Volume per atom and density of crystals of three elements

The volume per atom and density of 8 crystals of three elements were calculated with PBE, using VASP 6.6.1, and are collected in the table. Mean atomic masses were determined from the formulas and are not computed results.

| crystal | structure | mean atomic mass (u) | volume per atom (Å³) | density (g/cm³) |
|---|---|---|---|---|
| Na3AlO3 | P-4m2 | 21 | 18.02 | 1.9 |
| V2AlN3 | P-3m1 | 28 | 8.75 | 5.4 |
| AlGa2As3 | P6/mmm | 65 | 23.06 | 4.7 |
| Ta2PtS4 | P4/mmm | 98 | 31.21 | 5.2 |
| Cs2SrBr4 | P4/mmm | 96 | 51.30 | 3.1 |
| B3C2Br | P4mm | 23 | 13.99 | 2.7 |
| Sc4SiN | P4/mmm | 37 | 17.20 | 3.6 |
| Na4HF3 | Pm-3m | 19 | 13.20 | 2.4 |

The lowest density in the table is that of Na3AlO3 (1.9 g/cm³), and the highest density is that of V2AlN3 (5.4 g/cm³). In most cases, the density is higher where the mean atomic mass is higher. The tendency does not hold for Cs2SrBr4 relative to V2AlN3: with 96 u against 28 u, Cs2SrBr4 has the higher mean atomic mass, but its density of 3.1 g/cm³ is lower than that of V2AlN3, 5.4 g/cm³. Although its atoms are heavier, Cs2SrBr4 is the less dense of the two, because they take up more room, 51.30 Å³ per atom against 8.75 Å³ for V2AlN3. As density is the mean atomic mass divided by the volume per atom, this accounts fully for the difference.